For 6 crystals of space group R-3, the mean nearest-neighbour distance, density and band gap were calculated with PBEsol using VASP, and the results are collected in the table.

```
crystal    mean nearest-neighbour distance (Å)  density (g/cm³)  band gap (eV)
LiW6Se8                                 2.5341              9.8            0.0
Co6Ir                                   2.4531             11.8            0.0
WMo6                                    2.7135             11.7            0.0
SnPbO3                                  2.1182              7.5            2.8
MgTiB2O6                                1.5146              3.5            3.0
La2MgGeO6                               2.0147              6.7            4.4
```

We compared the 3 crystals that contain oxygen with the rest: their mean band gap was 3.4 eV, compared with 0.0 eV for the others. Crystals with a larger mean nearest-neighbour distance mostly had a smaller band gap. The tendency did not hold for La2MgGeO6 and MgTiB2O6. Although the mean nearest-neighbour distance of La2MgGeO6 was larger (2.0147 Å, compared with 1.5146 Å), its band gap came out larger (4.4 eV, compared with 3.0 eV).